## Young's modulus, density and Poisson's ratio for a set of crystals that contain cadmium

This entry collects 8 crystals that contain cadmium. For each one, the Young's modulus, density and Poisson's ratio were calculated with Stillinger-Weber, and the runs were done in LAMMPS 22 Jul 2025.

```
crystal	structure	Young's modulus (GPa)	density (g/cm³)	Poisson's ratio
CdHg2Se2S	Imm2	64.3	7.22	0.3085
ZnCd2Hg3Te6	P1	45.6	6.98	0.3278
Cd3HgTe2S2	P3m1	60.9	6.12	0.2903
ZnCd3Te2Se2	Amm2	65.2	5.78	0.2906
Cd4TeSe2S	P3m1	71.7	5.61	0.2652
Cd4Se3S	P-43m	83.6	5.53	0.2481
Cd2TeS	R3m	66.6	5.48	0.2722
ZnCd5SeS5	P2	94.1	4.91	0.2482
```

The Poisson's ratio spans a range from 0.2481 for Cd4Se3S up to 0.3278 for ZnCd2Hg3Te6, which mark the lowest and highest values in the set. The Young's modulus mostly runs against the Poisson's ratio. Crystals whose Poisson's ratio is higher generally show a lower Young's modulus. The trend does not hold for CdHg2Se2S compared with Cd3HgTe2S2. Although CdHg2Se2S has the higher Poisson's ratio, 0.3085 against 0.2903, its Young's modulus of 64.3 GPa is higher than the 60.9 GPa of Cd3HgTe2S2. Among these crystals, 3 contain mercury. Their mean Poisson's ratio is 0.3089, while the rest have a mean Poisson's ratio of 0.2649.